# Calculated band gap, density and lattice parameter a of crystals of space group F-43m that contain oxygen

Below are the band gap, density and lattice parameter a of 11 crystals of space group F-43m that contain oxygen. All values were calculated at the PBE level with VASP 6.6.1. Band gaps calculated with PBE are usually smaller than measured ones.

| crystal | band gap (eV) | density (g/cm³) | a (Å) |
|---|---|---|---|
| Li5PO | 0.621 | 1.3 | 7.465 |
| BaLiScTeO6 | 1.478 | 5.5 | 7.920 |
| BaLiBiTeO6 | 1.570 | 7.3 | 8.057 |
| NaSrLaTeO6 | 3.008 | 5.8 | 8.163 |
| NaLaHfSnO6 | 2.889 | 6.7 | 8.175 |
| CaFePbBiO6 | 0.000 | 7.3 | 8.196 |
| BaNaSnBiO6 | 0.000 | 6.5 | 8.402 |
| MgAl4SnO8 | 1.639 | 4.2 | 8.457 |
| LiAlIr4O8 | 0.889 | 9.7 | 8.613 |
| LiGaIr4O8 | 0.227 | 9.8 | 8.713 |
| LiInIr4O8 | 0.000 | 9.6 | 8.905 |

As a rule, though not without exceptions, a larger lattice parameter a goes together with a higher density in this table. Compare MgAl4SnO8 with BaLiBiTeO6. The lattice parameter a is 8.457 Å for MgAl4SnO8 and 8.057 Å for BaLiBiTeO6, so it is larger for MgAl4SnO8, yet the density of MgAl4SnO8, 4.2 g/cm³, is lower than the 7.3 g/cm³ of BaLiBiTeO6.

A mean density of 9.7 g/cm³ is found for the 3 crystals that contain iridium, compared with 5.6 g/cm³ for the remainder. For LiAlIr4O8 9.7 g/cm³, LiGaIr4O8 9.8 g/cm³, LiInIr4O8 9.6 g/cm³, with one element exchanged down the periodic table, the density is not monotonic.